# Summary of band gap, ionisation energy and electron affinity in single layers

Here we give calculated band gap, ionisation energy and electron affinity for 7 single layers. All values come from rVV10 runs in VASP 6.6.1. Geometries were relaxed with PBEsol before the runs reported here.

```
crystal  band gap (eV)  ionisation energy (eV)  electron affinity (eV)
AlBN2             3.10                     5.3                     2.2
Al3BN4            2.78                     5.4                     2.6
AlN               2.73                     5.4                     2.7
WMoSe4            1.55                     5.3                     3.8
Bi4Se5S           0.82                     6.0                     5.2
As4Se5S           0.72                     5.3                     4.6
Sb4Se5S           0.47                     5.4                     4.9
```

Broadly, a larger band gap goes with a smaller electron affinity in this set. Bi4Se5S runs against this trend: its band gap is larger than that of As4Se5S (0.82 eV against 0.72 eV), yet its electron affinity, at 5.2 eV, is larger than the 4.6 eV of As4Se5S.